# Calculation of mean nearest-neighbour distance and surface energy for films that contain nickel

For 11 films that contain nickel, the mean nearest-neighbour distance and surface energy were calculated with UPET at the PET-OMat-S level. The results are given in the table.

```
crystal         crystal structure    film  mean nearest-neighbour distance (Å)  surface energy (J/m²)
Ta2Ni(101)                 I4/mcm   3.8 Å                               2.5255                  2.668
Co2NiIr(100)               P2_1/m  10.3 Å                               2.4327                  2.532
FeCoNi2(110)                 P4mm   5.2 Å                               2.4377                  2.472
CoNiPt(010)                  Imm2   5.4 Å                               2.5174                  2.274
NiPt(11-20)                  R-3m   5.4 Å                               2.5723                  2.236
FeNi3(100)                   Pmmn   6.1 Å                               2.4666                  2.078
CoNiSi4(11-20)               R-3m   3.7 Å                               2.2986                  1.450
NiPtGe2(010)               Pmc2_1  17.9 Å                               2.4213                  1.449
NiRuGe2(100)               Pmn2_1   4.7 Å                               2.3925                  1.434
NiRuSi4(100)                 C2/m  12.5 Å                               2.3456                  1.232
NiSi2(110)               fluorite  11.4 Å                               2.3148                  1.096
```

- Among the crystals listed, the surface energy is highest for Ta2Ni(101), at 2.668 J/m², and lowest for NiSi2(110), at 1.096 J/m².
- The surface energy and the mean nearest-neighbour distance are found to rise together in most cases.
- Not every pair fits. For Co2NiIr(100) the surface energy is 2.532 J/m² and the mean nearest-neighbour distance is 2.4327 Å. For NiPt(11-20) they are 2.236 J/m² and 2.5723 Å. The mean nearest-neighbour distance of Co2NiIr(100) is smaller, although its surface energy is higher.
- The 3 crystals that contain silicon have a mean surface energy of 1.259 J/m², while the mean for the others is 2.143 J/m².